I calculated formation energy, mean nearest-neighbour distance and density for 11 crystals that contain molybdenum with PBEsol, using VASP. The results are collected in the table below. The column with the mean atomic mass comes from the formulas, not from the calculations.

| crystal | structure | formation energy (eV/atom) | mean atomic mass (u) | mean nearest-neighbour distance (Å) | density (g/cm³) |
|---|---|---|---|---|---|
| TaWMo2P4 | P3m1 | −0.02 | 85.07 | 2.40 | 8.8 |
| WMoS6 | P4/mmm | −0.03 | 59.02 | 2.31 | 3.9 |
| TiMo | Cmme | −0.03 | 71.91 | 2.65 | 7.6 |
| Co4CuIrWMo | Pm | −0.05 | 96.41 | 2.50 | 13.4 |
| NiMo6Te8 | R-3 | −0.15 | 110.35 | 2.65 | 8.1 |
| TaNbCo9Mo | R3m | −0.20 | 75.02 | 2.45 | 11.0 |
| NiMo6S8 | R-3 | −0.68 | 59.39 | 2.34 | 5.8 |
| Zr2CrMo5N8 | P2/m | −0.85 | 51.64 | 2.13 | 8.5 |
| Zr2WMo3N6 | Cm | −0.92 | 61.52 | 2.17 | 9.7 |
| Ti2NbMoS8 | C2/m | −1.08 | 45.09 | 2.41 | 4.2 |
| ZrNb2MoN4 | P2/m | −1.15 | 53.63 | 2.20 | 8.3 |

As a rule, the mean nearest-neighbour distance is larger where the mean atomic mass is higher, though not in every case. This does not hold for Zr2WMo3N6 and Ti2NbMoS8. Although Zr2WMo3N6 has the higher mean atomic mass (61.52 u against 45.09 u), its mean nearest-neighbour distance of 2.17 Å is smaller than that of Ti2NbMoS8, 2.41 Å.